## Films that contain lanthanum: calculated work function and density of states near the Fermi level

Listed below are the calculated work function and density of states near the Fermi level of 8 films that contain lanthanum. The calculations were done with vdW-DF-cx in SIESTA. Before these calculations, the structures were relaxed with a different method, PBEsol.

| crystal | crystal structure | film | work function (eV) | DOS within 0.2 eV of the Fermi level (states/eV per atom) |
|---|---|---|---|---|
| BaLa2Si3(100) | – | 7 Å, La at the surface | 3.01 | 1.134 |
| LaRu2P2(101) | I4/mmm | 7.5 Å | 4.51 | 0.794 |
| LaBi2(110) | Cmce | 9.2 Å | 3.14 | 0.713 |
| LaAl3Au(100) | I4mm | 6.5 Å | 3.66 | 0.595 |
| La5Zn2Al3Ge5(110) | – | 8 Å, Zn at the surface | 3.01 | 0.565 |
| La5Al3In2Ge5(110) | – | 8 Å, In at the surface | 3.43 | 0.501 |
| LaAlGe(110) | – | 8 Å, Al at the surface | 3.35 | 0.500 |
| La5Al3Ga2Ge5(110) | – | 8 Å, Ga at the surface | 3.33 | 0.470 |

The density of states near the Fermi level is highest for BaLa2Si3(100) (1.134 states/eV per atom) and lowest for La5Al3Ga2Ge5(110) (0.470 states/eV per atom). We find no clear connection between the work function and the density of states near the Fermi level for these crystals. If the table is split into the 5 crystals that contain aluminium and the others, the mean density of states near the Fermi level is 0.526 states/eV per atom for the first group and 0.880 states/eV per atom for the second.